This table holds 10 films with (11-20) faces. The mean nearest-neighbour distance and band gap shown for each were calculated with PBE in GPAW.

```
crystal              crystal structure                     film  mean nearest-neighbour distance (Å)  band gap (eV)
Pb3SeS2(11-20)                   P-3m1                    6.4 Å                               2.8494            0.0
BN(11-20)                     wurtzite                   10.2 Å                               1.5166            4.0
Hf5Ta2Nb3C10(11-20)                  –   8 Å, Ta at the surface                               2.1780            0.0
WN(11-20)                      WC type                   10.0 Å                               2.1511            0.0
GaAs(11-20)                  NiAs type                    3.8 Å                               2.6315            0.0
CuAuSn2(11-20)                   P-3m1                    6.5 Å                               2.6879            0.0
SiSnC2(11-20)                   P6_3mc                    8.4 Å                               1.9224            0.4
Bi(11-20)                            –  12 Å, Bi at the surface                               3.0005            0.0
Be(11-20)                          hcp                    3.4 Å                               2.1334            0.0
SrMoGeO6(11-20)                   P312                    5.2 Å                               1.8435            2.5
```

As a rule, where the band gap is larger, the mean nearest-neighbour distance is smaller. The mean nearest-neighbour distance ranges from 1.5166 Å for BN(11-20) up to 3.0005 Å for Bi(11-20).